### Electron affinity, ionisation energy and minimum direct gap calculated for films with (10-10) faces

The electron affinity, ionisation energy and minimum direct gap shown here were obtained from HSE06@PBE calculations in GPAW for 19 films with (10-10) faces. All crystals had first been relaxed with PBE, and these structures were then used for the calculations.

| crystal | crystal structure | film | electron affinity (eV) | ionisation energy (eV) | minimum direct gap (eV) |
|---|---|---|---|---|---|
| LuF3(10-10) | P-3m1 | 6.7 Å | 1.688 | 11.225 | 9.708 |
| MgZn5O6(10-10) | P31m | 4.9 Å | 4.058 | 7.628 | 3.575 |
| ZnO(10-10) | wurtzite | 14.2 Å | 4.912 | 7.356 | 2.445 |
| Al5GaN6(10-10) | P31m | 14.1 Å | 2.606 | 6.768 | 4.162 |
| BN(10-10) | wurtzite | 6.6 Å | 1.085 | 6.566 | 6.068 |
| AlN(10-10) | wurtzite | 10.8 Å | 2.693 | 6.549 | 3.948 |
| GaN(10-10) | wurtzite | 8.4 Å | 3.882 | 6.526 | 2.679 |
| CdS(10-10) | wurtzite | 3.6 Å | 3.578 | 6.445 | 2.867 |
| ZnSe(10-10) | wurtzite | 7.0 Å | 3.657 | 6.408 | 2.751 |
| CdSe(10-10) | wurtzite | 11.4 Å | 4.424 | 6.266 | 1.842 |
| HgSe(10-10) | P3_221 | 4.9 Å | 4.241 | 5.840 | 1.608 |
| CdTe(10-10) | wurtzite | 12.1 Å | 3.924 | 5.739 | 1.815 |
| ZnS(10-10) | P6_3mc | 4.4 Å | 3.964 | 5.705 | 1.741 |
| CsInI2(10-10) | P-3m1 | 17.9 Å | 2.527 | 5.627 | 3.222 |
| InP(10-10) | wurtzite | 14.6 Å | 4.112 | 5.537 | 1.425 |
| SiGe(10-10) | R-3m | 4.6 Å, H-capped | 2.743 | 5.524 | 2.782 |
| GaAs(10-10) | wurtzite | 10.6 Å | 3.856 | 5.275 | 1.419 |
| AlSb(10-10) | wurtzite | 11.4 Å | 3.551 | 5.149 | 1.695 |
| NaS(10-10) | P-62m | 17.7 Å | 2.950 | 4.443 | 2.342 |

The largest minimum direct gap in the table was found for LuF3(10-10), at 9.708 eV, while the smallest minimum direct gap was that of GaAs(10-10), at 1.419 eV. When the crystals were compared, those with a higher ionisation energy mostly also had a larger minimum direct gap. This did not hold for ZnO(10-10) and CsInI2(10-10). The ionisation energy of ZnO(10-10) was higher, 7.356 eV against 5.627 eV, yet its minimum direct gap was smaller, 2.445 eV against 3.222 eV. BN(10-10) (6.566 eV) and GaN(10-10) (6.526 eV) were nearly matched in ionisation energy, but not in minimum direct gap, where BN(10-10) had 6.068 eV and GaN(10-10) had 2.679 eV.